This table reports the maximum atomic spin moment and distance to the site's neighbours of 12 cobalt-doped crystals, calculated with PBEsol using the unnamed code.

```
crystal  crystal structure                      defect  max. spin moment of an atom (μB)  mean distance to neighbours (Å)
Ni5Pd                 C2/m  Co-doped, cell of 36 atoms                             1.903                           2.5212
SrPdAs            P6_3/mmc  Co-doped, cell of 24 atoms                             1.477                           2.2884
GaN            zinc blende  Co-doped, cell of 32 atoms                             2.550                           1.9355
GaFe3             P6_3/mmc  Co-doped, cell of 24 atoms                             2.258                           2.5275
Au5Sn                  R32  Co-doped, cell of 24 atoms                             1.863                           2.8365
Fe11Si5              Pm-3m  Co-doped, cell of 32 atoms                             2.597                           2.3901
SiN2                  Pa-3  Co-doped, cell of 48 atoms                             0.640                           1.9138
RuSi                 P2_13  Co-doped, cell of 32 atoms                             0.553                           2.6430
Mn3Al10           P6_3/mmc  Co-doped, cell of 26 atoms                             1.109                           2.5937
MgO              rock salt  Co-doped, cell of 54 atoms                             2.509                           2.1231
RuP4                   P-1  Co-doped, cell of 30 atoms                             0.556                           2.2973
MnNi             CsCl type  Co-doped, cell of 32 atoms                             3.423                           2.4882
```

Within this set, the distance to the site's neighbours does not follow the maximum atomic spin moment in any obvious way. For Co-doped GaN and Co-doped Fe11Si5, the maximum atomic spin moment is nearly identical (2.550 μB and 2.597 μB), whereas the distance to the site's neighbours differs markedly (1.9355 Å and 2.3901 Å). Across the table, the maximum atomic spin moment ranges from 0.553 μB for Co-doped RuSi to 3.423 μB for Co-doped MnNi.